Results for crystals with the antifluorite structure: lattice parameter a, maximum zone-centre phonon frequency without LO shift and minimum optical phonon frequency

Below are the lattice parameter a, maximum zone-centre phonon frequency without LO shift and minimum optical phonon frequency of 6 crystals with the antifluorite structure. All values were calculated with WC in SIESTA 5.4.2.

```
crystal	a (Å)	max. phonon at Γ, no LO shift (cm⁻¹)	min. optical phonon at Γ (cm⁻¹)
Zn2Pb	6.5350	129	70.3
Li2O	4.6418	538	426.1
Zn2Ge	5.9441	168	164.1
Cu2Ru	5.6528	225	183.1
Zn2Si	5.8215	267	175.6
Zn2Sn	6.3335	133	114.7
```

Crystals with a higher maximum zone-centre phonon frequency without LO shift mostly had a higher minimum optical phonon frequency as well. One exception was Zn2Si: its maximum zone-centre phonon frequency without LO shift was higher than that of Cu2Ru (267 cm⁻¹ against 225 cm⁻¹), yet its minimum optical phonon frequency was lower (175.6 cm⁻¹ against 183.1 cm⁻¹). The lowest maximum zone-centre phonon frequency without LO shift in the table belonged to Zn2Pb (129 cm⁻¹), the highest to Li2O (538 cm⁻¹). The maximum zone-centre phonon frequency without LO shift decreased steadily along Zn2Si 267 cm⁻¹, Zn2Ge 168 cm⁻¹, Zn2Sn 133 cm⁻¹, Zn2Pb 129 cm⁻¹, where only one element changed down its group.